**Table of formation energy, elastic constant C11 and longitudinal speed of sound for crystals that contain iridium**

The table below lists the formation energy, elastic constant C11 and longitudinal speed of sound of 9 crystals that contain iridium, all calculated with SevenNet-l3i5 in SevenNet 0.13.0.

<table>
<tr><th>crystal</th><th>structure</th><th>formation energy (eV/atom)</th><th>C11 (GPa)</th><th>longitudinal speed of sound (km/s)</th></tr>
<tr><td>FeCo12Ir</td><td>R-3</td><td>0.03</td><td>301</td><td>4.9</td></tr>
<tr><td>FeIr3</td><td>Cu3Au type</td><td>-0.01</td><td>407</td><td>5.0</td></tr>
<tr><td>VFeIrGe</td><td>F-43m</td><td>-0.23</td><td>229</td><td>4.7</td></tr>
<tr><td>LaIrGe</td><td>I4_1md</td><td>-0.87</td><td>126</td><td>3.7</td></tr>
<tr><td>VIr3</td><td>Cu3Au type</td><td>-0.46</td><td>452</td><td>5.3</td></tr>
<tr><td>CoNiCuIr</td><td>P3m1</td><td>0.06</td><td>331</td><td>4.7</td></tr>
<tr><td>FeNiIr2</td><td>P-6m2</td><td>0.01</td><td>473</td><td>5.2</td></tr>
<tr><td>ZrIr3</td><td>Cu3Au type</td><td>-0.71</td><td>382</td><td>4.8</td></tr>
<tr><td>CoIrSi</td><td>P6_3/mmc</td><td>-0.37</td><td>349</td><td>5.5</td></tr>
</table>

The formation energy spans from -0.87 eV/atom for LaIrGe to 0.06 eV/atom for CoNiCuIr. Sorting by formation energy leaves the elastic constant C11 without a clear pattern. If we split the table, the 4 crystals that contain iron come to a mean formation energy of -0.05 eV/atom, compared with -0.47 eV/atom for the others.